This data set lists the defect formation energy and outward shift of the neighbours of 13 point defects in crystals that contain arsenic, all calculated with MACE-MPA-0+D3(BJ) in MACE.

\begin{tabular}{lrrrr}
\hline
crystal & crystal structure & defect & defect formation energy (eV) & mean outward shift of neighbours (Å) \\
\hline
Ga5BAs6 & P3m1 & As vacancy (site 4 of 6), cell of 47 atoms & 1.435 & 1.018 \\
B6AsP5 & Cm & P vacancy (site 4 of 5), cell of 35 atoms & 4.382 & 0.289 \\
CoAs3 & Im-3 & As-on-Co antisite, cell of 32 atoms & 3.419 & 0.210 \\
Al5GaAs2P4 & P3m1 & Al-on-As antisite (next to 4 Al), cell of 36 atoms & 2.883 & 0.085 \\
Al2GaAs2P & P3m1 & Al-on-As antisite (next to 3 Al and 1 Ga), +1.5\% biaxial strain in the (0001) plane, cell of 24 atoms & 2.338 & 0.083 \\
Al2Ga4AsP5 & Pmm2 & Ga-on-P antisite (site 5 of 5), cell of 48 atoms & 2.030 & 0.068 \\
Li3As & P6/mmm & Li vacancy (6-fold site), cell of 31 atoms & 0.946 & -0.089 \\
TaNbAsP & Cm & Nb vacancy (next to 4 As and 2 P), cell of 35 atoms & 2.832 & -0.089 \\
Al2In2Sb3As & Pm & Al-on-In antisite (site 4 of 4), cell of 32 atoms & -0.142 & -0.132 \\
Ga4In3As7 & R3m & Ga-on-In antisite (site 2 of 3), cell of 42 atoms & -0.367 & -0.133 \\
Al2AsP & P-4m2 & P vacancy, cell of 63 atoms & 3.636 & -0.318 \\
Si3As2O9 & P6\_3/m & O vacancy (next to 1 As and 1 Si), cell of 27 atoms & 4.655 & -0.320 \\
Al2In3AsP4 & R3m & In vacancy (next to 1 As and 3 P), cell of 29 atoms & 2.880 & -0.374 \\
\hline
\end{tabular}

In this table, the defect formation energy and the outward shift of the neighbours show no clear relation to each other. Among the crystals listed, the highest defect formation energy belongs to the O vacancy in Si3As2O9 (4.655 eV) and the lowest defect formation energy to the Ga-on-In antisite in Ga4In3As7 (-0.367 eV).